Effective electron mass, volume per atom and band gap calculated for crystals that contain tin

The following table gives the effective electron mass, volume per atom and band gap of 6 crystals that contain tin, as calculated in VASP with PBE.

```
crystal	structure	electron mass (mₑ)	volume per atom (Å³)	band gap (eV)
SiGeSnO6	P2	0.49	17.65	2.8
Hf2GeSn3N8	Pm	0.22	16.43	0.7
CsKSnH6O6	R3	0.44	12.31	3.4
SnSiO4	P6_3mc	0.47	22.80	2.8
Sc2SiSnO7	Cm	0.65	13.31	3.8
Tl2SnPbICl5	Pmmm	0.26	38.47	1.1
```

At the upper end of the effective electron mass values is Sc2SiSnO7, with 0.65 mₑ. At the lower end is Hf2GeSn3N8, with 0.22 mₑ. In most cases, a larger band gap goes together with a larger effective electron mass.

Compare CsKSnH6O6 and SiGeSnO6: the band gap is larger for CsKSnH6O6 (3.4 eV as opposed to 2.8 eV), yet the effective electron mass of CsKSnH6O6 is smaller, at 0.44 mₑ against 0.49 mₑ. Splitting the table by whether the crystals contain silicon gives 3 crystals with a mean effective electron mass of 0.54 mₑ, and a mean of 0.31 mₑ for the rest.